Table of films with (010) faces that contain oxygen: minimum direct gap, electron affinity and ionisation energy

The table lists the minimum direct gap, electron affinity and ionisation energy of 7 films with (010) faces that contain oxygen. All values were calculated with HSE03 in the unnamed plane-wave code. For the structures, an earlier relaxation with PBEsol was used.

```
crystal,crystal structure,film,minimum direct gap (eV),electron affinity (eV),ionisation energy (eV)
Sc2TiSiO7(010),Cm,4.3 Å,4.828,1.51,6.145
Y2Hf2O7(010),C2/m,9.4 Å,4.889,1.86,6.618
Ta2O5(010),Cmmm,6.5 Å,4.225,3.33,6.482
NbVO5(010),Cm,9.2 Å,3.053,4.71,7.578
SiGeO4(010),Cmmm,12.2 Å,3.935,4.94,8.814
ZnCdO2(010),Pmn2_1,18.3 Å,0.673,5.45,6.096
SnO2(010),Pbca,14.5 Å,2.877,6.40,9.183
```

Of all entries, the electron affinity of SnO2(010) is largest (6.40 eV). That of Sc2TiSiO7(010) is smallest (1.51 eV). In most cases, a larger electron affinity goes with a smaller minimum direct gap. Exceptions may occur. One exception is Y2Hf2O7(010) compared with Sc2TiSiO7(010): Y2Hf2O7(010) has the larger electron affinity of the two (1.86 eV against 1.51 eV), yet its minimum direct gap is larger (4.889 eV against 4.828 eV).